**Transverse speed of sound, elastic constant C12 and maximum zone-centre phonon frequency without LO shift of crystals that contain bismuth**

The following table summarizes the transverse speed of sound, elastic constant C12 and maximum zone-centre phonon frequency without LO shift of 6 crystals that contain bismuth, as calculated with MACE 0.3.16 at the MACE-MPA-0 level.

| crystal | structure | transverse speed of sound (km/s) | C12 (GPa) | max. phonon at Γ, no LO shift (cm⁻¹) |
|---|---|---|---|---|
| RbBiSe2 | R-3m | 1.75 | 16.6 | 170 |
| Mg4Bi2O | I4/mmm | 2.09 | 21.5 | 384 |
| Na3Bi2PS6 | P-3m1 | 2.45 | 26.2 | 318 |
| CaBi2O6 | P4_2/mnm | 2.52 | 78.5 | 612 |
| PbBiSbO6 | P312 | 2.25 | 96.9 | 588 |
| LaIn2BiO6 | P-3m1 | 2.54 | 100.3 | 580 |

Crystals with a higher elastic constant C12 tend to have a higher transverse speed of sound as well. Contrary to this tendency, PbBiSbO6 has a higher elastic constant C12 than Na3Bi2PS6 (96.9 GPa against 26.2 GPa), while its transverse speed of sound is lower (2.25 km/s against 2.45 km/s). The highest elastic constant C12 in the table is found for LaIn2BiO6 (100.3 GPa), and the lowest for RbBiSe2 (16.6 GPa).